## Density of states near the Fermi level, distance to the site's neighbours and change in volume per atom of antimony-doped crystals

Here are 12 antimony-doped crystals with their density of states near the Fermi level, distance to the site's neighbours and change in volume per atom. The values come from GFN1-xTB calculations run in tblite 0.8.0.

| crystal | crystal structure | defect | DOS within 0.4 eV of the Fermi level (states/eV per atom) | mean distance to neighbours (Å) | change in volume (%) |
|---|---|---|---|---|---|
| Ge3C | P-3m1 | Sb-doped, cell of 32 atoms | 0.148 | 2.6875 | 1.737 |
| TaWMo2Se8 | Pmm2 | Sb-doped, cell of 24 atoms | 0.386 | 2.8628 | -3.043 |
| Si3Ge2SnC2 | P3m1 | Sb-doped, cell of 32 atoms | 0.165 | 2.3285 | 1.380 |
| Si6Ge5C | P3m1 | Sb-doped, cell of 36 atoms | 0.124 | 2.6062 | 0.660 |
| Si3Ge3C2 | R3m | Sb-doped, cell of 32 atoms | 0.116 | 2.4962 | 1.373 |
| Si5GeSnC5 | P3m1 | Sb-doped, cell of 36 atoms | 0.105 | 2.3585 | 2.246 |
| Ge7Sn | Pmm2 | Sb-doped, cell of 32 atoms | 0.149 | 2.6742 | 0.076 |
| NbMo3S8 | Pmm2 | Sb-doped, cell of 24 atoms | 0.380 | 2.7744 | -2.270 |
| Si7Ge | R-3m | Sb-doped, +0.8% biaxial strain in the (0001) plane, cell of 32 atoms | 0.701 | 2.7403 | 1.351 |
| Nb3S4 | P6_3/m | Sb-doped, cell of 28 atoms | 0.797 | 2.7381 | -0.157 |
| Si5Ge5SnC | Pm | Sb-doped, cell of 24 atoms | 0.198 | 2.6392 | 1.951 |
| SiGe6Sn | P3m1 | Sb-doped, cell of 32 atoms | 0.144 | 2.6441 | 0.003 |

Sb-doped Nb3S4 has the highest density of states near the Fermi level in the table at 0.797 states/eV per atom, and Sb-doped Si5GeSnC5 the lowest at 0.105 states/eV per atom. As a rule, though with exceptions, the distance to the site's neighbours is larger where the density of states near the Fermi level is higher. This does not hold for Sb-doped Si3Ge2SnC2 and Sb-doped Si6Ge5C, though: the density of states near the Fermi level of Sb-doped Si3Ge2SnC2 is higher (0.165 states/eV per atom compared with 0.124 states/eV per atom), yet its distance to the site's neighbours is smaller than that of Sb-doped Si6Ge5C (2.3285 Å compared with 2.6062 Å). Splitting the table: 9 crystals contain germanium, and their mean density of states near the Fermi level is 0.206 states/eV per atom, against 0.521 states/eV per atom for the remaining ones.